Band gap and volume per atom of crystals of space group I-4m2 that contain tellurium

We calculate the band gap and volume per atom of 8 crystals of space group I-4m2 that contain tellurium with optB88-vdW, using SIESTA 5.4.2, and collect the results in the table below. The column for mean atomic mass comes from the formula alone.

| crystal | band gap (eV) | volume per atom (Å³) | mean atomic mass (u) |
|---|---|---|---|
| Mg5TeSe2S2 | 2.0 | 26.9 | 47 |
| Zn5TeSe2S2 | 1.0 | 23.7 | 68 |
| Cd5TeSe2S2 | 0.4 | 29.3 | 91 |
| Sc2GeTe4 | 0.3 | 29.8 | 96 |
| Sc2SnTe4 | 0.3 | 31.8 | 103 |
| In2CuAsTe2 | 0.0 | 31.0 | 104 |
| In2AgAsTe2 | 0.0 | 33.2 | 111 |
| PbBi2Te4 | 0.0 | 37.6 | 162 |

On average, the band gap comes to 1.1 eV for the 3 crystals that contain sulfur and to 0.1 eV for the rest. In most cases, a larger band gap goes together with a lower mean atomic mass.